## Calculated Young's modulus, mean nearest-neighbour distance and elastic constant C13 for crystals of space group P-6m2

The table holds calculated Young's modulus, mean nearest-neighbour distance and elastic constant C13. It covers 11 crystals of space group P-6m2. The calculations used PET-OMat-S in UPET.

| crystal | Young's modulus (GPa) | mean nearest-neighbour distance (Å) | C13 (GPa) |
|---|---|---|---|
| Sc2InBi3 | 11 | 3.0426 | 38.8 |
| Al2AgSn2Sb | 19 | 2.9216 | 50.0 |
| Al2NiAgSn2 | 27 | 2.6604 | 41.3 |
| Mn2TeSe | 51 | 2.7401 | 17.4 |
| Nd2GaAu2Bi | 82 | 2.9159 | 43.6 |
| InNi4Ge | 90 | 2.4381 | 79.3 |
| Ti7Nb2 | 113 | 2.7175 | 57.6 |
| Cr4AlPbC2 | 121 | 2.1997 | 84.2 |
| Fe2GeSn | 143 | 2.5265 | 42.4 |
| Co3Ge2 | 155 | 2.3411 | 103.1 |
| ZrCo6Ge5Sn | 214 | 2.4752 | 88.5 |

The Young's modulus ranges from 11 GPa for Sc2InBi3 to 214 GPa for ZrCo6Ge5Sn. The mean nearest-neighbour distance and the Young's modulus tend to move in opposite directions. A larger mean nearest-neighbour distance usually comes with a lower Young's modulus. Not every pair fits. For ZrCo6Ge5Sn the mean nearest-neighbour distance is 2.4752 Å and the Young's modulus is 214 GPa. For Cr4AlPbC2 they are 2.1997 Å and 121 GPa. The Young's modulus of ZrCo6Ge5Sn is higher, although its mean nearest-neighbour distance is larger. Likewise, the mean nearest-neighbour distance of Nd2GaAu2Bi, 2.9159 Å, is larger than that of Al2NiAgSn2, 2.6604 Å. The Young's modulus of Nd2GaAu2Bi is higher, however: 82 GPa compared with 27 GPa. Crystals that contain germanium: 4 entries, mean Young's modulus 150 GPa. All others: mean Young's modulus 61 GPa.